This table holds calculated formation energy, volume per atom and density for 6 crystals that contain titanium. The method is PBEsol, and the program is VASP 6.6.1.

```json
[
  {"crystal": "TiNbGeC", "structure": "R3m", "formation energy (eV/atom)": -0.684, "volume per atom (Å³)": 13.7, "density (g/cm³)": 6.831},
  {"crystal": "HfTi3Si8", "structure": "Amm2", "formation energy (eV/atom)": -0.661, "volume per atom (Å³)": 14.4, "density (g/cm³)": 5.241},
  {"crystal": "KLaTiRuO6", "structure": "P4/mmm", "formation energy (eV/atom)": -2.502, "volume per atom (Å³)": 11.9, "density (g/cm³)": 5.921},
  {"crystal": "ZrHfTi3N5", "structure": "Imm2", "formation energy (eV/atom)": -1.917, "volume per atom (Å³)": 10.3, "density (g/cm³)": 7.786},
  {"crystal": "Ti6ZnSn", "structure": "P-6m2", "formation energy (eV/atom)": -0.230, "volume per atom (Å³)": 16.5, "density (g/cm³)": 5.918},
  {"crystal": "Ti2Al", "structure": "P6_3/mmc", "formation energy (eV/atom)": -0.313, "volume per atom (Å³)": 16.1, "density (g/cm³)": 4.228}
]
```

By and large, the crystals with the larger volume per atom are also those with the higher formation energy. Compare KLaTiRuO6 with ZrHfTi3N5. With 11.9 Å³, KLaTiRuO6 has the larger volume per atom (against 10.3 Å³), yet its formation energy of -2.502 eV/atom is lower than the -1.917 eV/atom of ZrHfTi3N5. Volume per atom ranges from 10.3 Å³ for ZrHfTi3N5 to 16.5 Å³ for Ti6ZnSn.